### Computed mean nearest-neighbour distance, electron affinity and ionisation energy across single layers

Here are 11 single layers, with their mean nearest-neighbour distance, electron affinity and ionisation energy as calculated with LDA using CP2K 2026.2.

<table>
<tr><th>crystal</th><th>mean nearest-neighbour distance (Å)</th><th>electron affinity (eV)</th><th>ionisation energy (eV)</th></tr>
<tr><td>GaSbTe2Se</td><td>2.7829</td><td>5.21</td><td>5.26</td></tr>
<tr><td>Bi3SbTe6</td><td>3.0338</td><td>4.55</td><td>5.39</td></tr>
<tr><td>Ga3As2N</td><td>1.9975</td><td>4.61</td><td>4.80</td></tr>
<tr><td>ZrI2</td><td>2.8954</td><td>3.82</td><td>4.24</td></tr>
<tr><td>Ga3Se2S</td><td>2.3733</td><td>3.78</td><td>5.98</td></tr>
<tr><td>Bi2Te3</td><td>3.0679</td><td>4.56</td><td>5.55</td></tr>
<tr><td>MgZnCl4</td><td>2.4402</td><td>3.40</td><td>8.13</td></tr>
<tr><td>BiSbTe2Se</td><td>2.9537</td><td>4.60</td><td>5.30</td></tr>
<tr><td>TiS2</td><td>2.3818</td><td>6.24</td><td>6.82</td></tr>
<tr><td>GaIn5Se6</td><td>2.5605</td><td>5.06</td><td>5.87</td></tr>
<tr><td>BiAs3Te4Se2</td><td>2.7955</td><td>4.41</td><td>5.08</td></tr>
</table>

Bi2Te3 tops the list for mean nearest-neighbour distance with 3.0679 Å, while Ga3As2N comes last with 1.9975 Å. Knowing the mean nearest-neighbour distance of a crystal here says little about its ionisation energy.